### Table of change in volume per atom, distance to the site's neighbours and substitution energy for silicon-doped crystals

The table lists the change in volume per atom, distance to the site's neighbours and substitution energy of 13 silicon-doped crystals, calculated with SevenNet-l3i5 in SevenNet.

| crystal | crystal structure | defect | change in volume (%) | mean distance to neighbours (Å) | substitution energy (eV) |
|---|---|---|---|---|---|
| Sc2Ge2O7 | C2/m | Si-doped, cell of 33 atoms | -1.6 | 1.65 | -3.394 |
| FeCo | CsCl type | Si-doped, cell of 32 atoms | -2.9 | 2.34 | -1.826 |
| Al2BAs3 | P3m1 | Si-doped, cell of 36 atoms | 2.0 | 2.49 | -1.170 |
| CuAg2PSe4 | I-4 | Si-doped, cell of 40 atoms | 0.1 | 2.32 | -1.092 |
| Ge | Pm-3m | Si-doped, cell of 32 atoms | -0.6 | 2.57 | 0.358 |
| AlCu | WC type | Si-doped, cell of 36 atoms | -0.4 | 2.66 | 0.511 |
| Al2SbP | P-4m2 | Si-doped, cell of 32 atoms | -1.5 | 2.49 | 0.654 |
| AlAs | rock salt | Si-doped, cell of 54 atoms | -0.1 | 2.58 | 1.228 |
| AlInSbP | Cm | Si-doped, cell of 24 atoms | -0.4 | 2.44 | 1.246 |
| Zr2SnC | P6_3/mmc | Si-doped, cell of 32 atoms | 2.8 | 2.53 | 1.421 |
| Ge2SnN4 | Imma | Si-doped, cell of 28 atoms | 8.2 | 2.13 | 1.677 |
| TiC | rock salt | Si-doped, cell of 54 atoms | 2.0 | 2.38 | 2.600 |
| AlIn5N6 | P3m1 | Si-doped, cell of 36 atoms | 3.2 | 2.45 | 2.853 |

Where the substitution energy is higher, the change in volume per atom is usually larger as well. Compared with Si-doped Al2BAs3, Si-doped Al2SbP has the higher substitution energy (0.654 eV against -1.170 eV) and still the smaller change in volume per atom (-1.5 % against 2.0 %). Of the crystals listed, Si-doped AlIn5N6 has the highest substitution energy, at 2.853 eV, and Si-doped Sc2Ge2O7 the lowest, at -3.394 eV. Defect energies are given for neutral defects, with atoms exchanged with the pure elements.